The table below lists the elastic constant C13, volume per atom and shear modulus of 12 crystals of two elements, calculated with PBE in VASP 6.6.1.

```
crystal  structure  C13 (GPa)  volume per atom (Å³)  shear modulus (GPa)
NaS          P-62m         11                 22.86                12.82
WSe3        P6/mmm         18                 32.82                29.31
ZnS       wurtzite         39                 20.20                32.49
CdO         P6_3mc         73                 17.12                19.04
Ga2Co       P4/mmm         85                 14.52                56.85
TiAs      P6_3/mmc         90                 17.46                71.79
Ta3Al5      P4/mmm         94                 16.45                66.33
Cu5W        P6_322        108                 12.79                46.24
Ta2Cu       P4/mmm        125                 18.11                48.00
TaP        WC type        157                 15.92               125.11
NbRe2       I4/mmm        212                 15.94               130.31
TcN      NiAs type        327                  9.67               161.83
```

Of all entries, TcN has the highest elastic constant C13 at 327 GPa, while NaS has the lowest at 11 GPa. Crystals with a higher elastic constant C13 mostly have a higher shear modulus as well, though not in every case. One exception: Ta2Cu has the higher elastic constant C13 (125 GPa against 90 GPa for TiAs), yet its shear modulus (48.00 GPa) is lower than that of TiAs (71.79 GPa).